Calculations with MACE-MPA-0 in MACE were performed for 12 films with (11-20) faces, and the resulting surface energy and mean nearest-neighbour distance are collected in the table below.

```
crystal           crystal structure   film  surface energy (J/m²)  mean nearest-neighbour distance (Å)
W6Mo(11-20)                     R-3  6.0 Å                   3.46                                 2.65
VReB4(11-20)                  P-6m2  5.7 Å                   2.76                                 1.85
FeNi(11-20)                    R-3m  8.8 Å                   2.50                                 2.44
Hf4N3(11-20)                    R3m  6.4 Å                   2.05                                 2.12
Al3GaPN3(11-20)                P3m1  4.9 Å                   1.26                                 1.92
ZnCu(11-20)                    R-3m  3.9 Å                   1.13                                 2.54
ZnCdO2(11-20)                   R3m  5.1 Å                   0.70                                 1.98
YTe(11-20)                NiAs type  6.4 Å                   0.67                                 3.01
GaP(11-20)                 wurtzite  7.8 Å                   0.66                                 2.34
AlInCu2O4(11-20)              P-3m1  6.2 Å                   0.64                                 1.87
SrMgTeSe(11-20)                 R3m  8.7 Å                   0.43                                 2.76
Cs2PtC2(11-20)                P-3m1  8.6 Å                   0.30                                 2.18
```

The surface energy and the mean nearest-neighbour distance do not appear to be related in any clear way here. A similar surface energy does not imply a similar mean nearest-neighbour distance: YTe(11-20) and GaP(11-20), at 0.67 J/m² and 0.66 J/m², have a mean nearest-neighbour distance of 3.01 Å and 2.34 Å respectively.